Computed mean nearest-neighbour distance, surface energy, work function and density of states near the Fermi level for films that contain tantalum

The following table summarizes the mean nearest-neighbour distance, surface energy, work function and density of states near the Fermi level calculated for 11 films that contain tantalum, where every calculation used PBEsol in GPAW.

| crystal | crystal structure | film | mean nearest-neighbour distance (Å) | surface energy (J/m²) | work function (eV) | DOS within 0.2 eV of the Fermi level (states/eV per atom) |
|---|---|---|---|---|---|---|
| Ta3Cu(111) | Cu3Au type | 9.3 Å | 2.79 | 2.527 | 4.732 | 1.24 |
| TaNb(010) | Cmmm | 11.6 Å | 2.78 | 2.471 | 4.735 | 1.37 |
| TiTaAl4(010) | Amm2 | 3.9 Å | 2.73 | 1.997 | 4.230 | 0.71 |
| Ta2VW3(010) | Cmmm | 9.0 Å | 2.67 | 3.034 | 4.873 | 0.78 |
| TaCo3(0001) | R-3m | 10.3 Å | 2.47 | 3.113 | 5.181 | 1.53 |
| Ta2GaC(10-10) | P6_3/mmc | 5.4 Å | 2.27 | 2.818 | 4.434 | 0.45 |
| TaC(110) | rock salt | 11.0 Å | 2.17 | 3.628 | 4.176 | 0.37 |
| ZrTaC2(11-20) | R-3m | 9.6 Å | 2.17 | 3.616 | 3.667 | 0.38 |
| TaNbC2(110) | P4/mmm | 6.7 Å | 2.15 | 1.777 | 3.572 | 0.41 |
| TaNbB2(010) | Amm2 | 9.8 Å | 2.08 | 4.357 | 4.151 | 0.51 |
| TiTa2VC4(010) | C2/m | 7.7 Å | 2.07 | 3.667 | 3.990 | 0.43 |

- The density of states near the Fermi level and the work function tend to increase together, so that crystals whose density of states near the Fermi level is higher mostly show a larger work function.
- For TaNbC2(110) and TaC(110) the tendency does not hold. With 0.41 states/eV per atom, the density of states near the Fermi level of TaNbC2(110) is higher than the 0.37 states/eV per atom of TaC(110), yet its work function, 3.572 eV, is smaller than 4.176 eV.
- Averaged over the 5 crystals that contain carbon, the work function is 3.968 eV, compared with 4.650 eV for the others.
- Of all entries, TaCo3(0001) shows the largest work function, 5.181 eV, and TaNbC2(110) the smallest, 3.572 eV.